Crystals that contain cobalt: computed mean nearest-neighbour distance and density

Below are the mean nearest-neighbour distance and density of 12 crystals that contain cobalt. These were computed, not measured. We used MACE-MPA-0 as run in MACE. No calculation was needed for the mean atomic mass. The formula fixed it.

```
crystal            mean atomic mass (u)  mean nearest-neighbour distance (Å)  density (g/cm³)
Fe3Co4Pt5 (Pmmm)                 114.89                                2.621           14.196
Co2Rh2Ru (I4/mmm)                 84.95                                2.578           10.820
Co10Ag3Pd (Pm)                    72.81                                2.491            9.333
NbCo6Ge6 (P6/mmm)                 67.87                                2.438            8.582
Al5CoRh4 (P4/m)                   60.55                                2.550            7.631
CoNi3Si2 (P2_1/m)                 48.53                                2.312            7.458
Co2SiGe (P2_1/m)                  54.65                                2.303            7.327
Cr3CoAs4 (P2/m)                   64.33                                2.472            6.800
Co2PtRuSi8 (Pmmm)                 53.22                                2.350            6.203
AlCo (Imma)                       42.96                                2.460            5.882
Co2NiRuSi8 (Cm)                   41.86                                2.330            5.108
TiCoO3 (R-3)                      30.96                                1.921            4.826
```

- A larger mean nearest-neighbour distance generally went with a higher mean atomic mass. This was a tendency, not a strict rule.
- Compare AlCo with Co2SiGe. The mean nearest-neighbour distance of AlCo was 2.460 Å, that of Co2SiGe was 2.303 Å. The mean atomic mass came to 42.96 u and 54.65 u. So the mean atomic mass of AlCo was lower, against the tendency.
- Another case went against the trend. We compared Al5CoRh4 with NbCo6Ge6. The mean nearest-neighbour distance was larger for Al5CoRh4 (2.550 Å against 2.438 Å). The mean atomic mass of Al5CoRh4 was lower than that of NbCo6Ge6, though (60.55 u against 67.87 u).